Point defects in crystals that contain chlorine, calculated maximum atomic spin moment and maximum gap near the Fermi level

The table lists maximum atomic spin moment and maximum gap near the Fermi level for 10 point defects in crystals that contain chlorine, calculated with r2SCAN+rVV10 in the unnamed code.

```
crystal   crystal structure                                                               defect  max. spin moment of an atom (μB)  max. gap near the Fermi level (eV)
Na2BrCl                R-3m                                         Na vacancy, cell of 27 atoms                               0.2                               5.187
LiCl                   Immm  Se-doped, +1.5% biaxial strain in the (110) plane, cell of 54 atoms                               0.5                               4.927
CsCl              CsCl type                                     F interstitial, cell of 33 atoms                               0.4                               4.415
K2BrClO6                R3m                                           Se-doped, cell of 40 atoms                               0.2                               3.214
CaCl2O4                   –                                  Ca vacancy, sheet, cell of 27 atoms                               0.1                               3.211
Cs2SnCl6              Fm-3m                                           Cr-doped, cell of 36 atoms                               2.1                               2.789
Na6MnCl8              Fm-3m                           Cl vacancy (5-fold site), cell of 29 atoms                               4.5                               1.964
NiIClO8                  R3                                            N-doped, cell of 33 atoms                               1.7                               1.198
CoCl2                  C2/m                                           Cu-doped, cell of 36 atoms                               2.6                               1.091
CuHClF                  R3m   Co-doped, −1% biaxial strain in the (0001) plane, cell of 32 atoms                               1.8                               0.757
```

Crystals with a larger maximum gap near the Fermi level mostly have a smaller maximum atomic spin moment. The trend fails for Se-doped LiCl against the Ca vacancy in CaCl2O4. Maximum gap near the Fermi level: 4.927 eV and 3.211 eV. Maximum atomic spin moment: 0.5 μB and 0.1 μB. So Se-doped LiCl has the larger maximum gap near the Fermi level, yet its maximum atomic spin moment is larger. Maximum atomic spin moment ranges from 0.1 μB for the Ca vacancy in CaCl2O4 to 4.5 μB for the Cl vacancy in Na6MnCl8.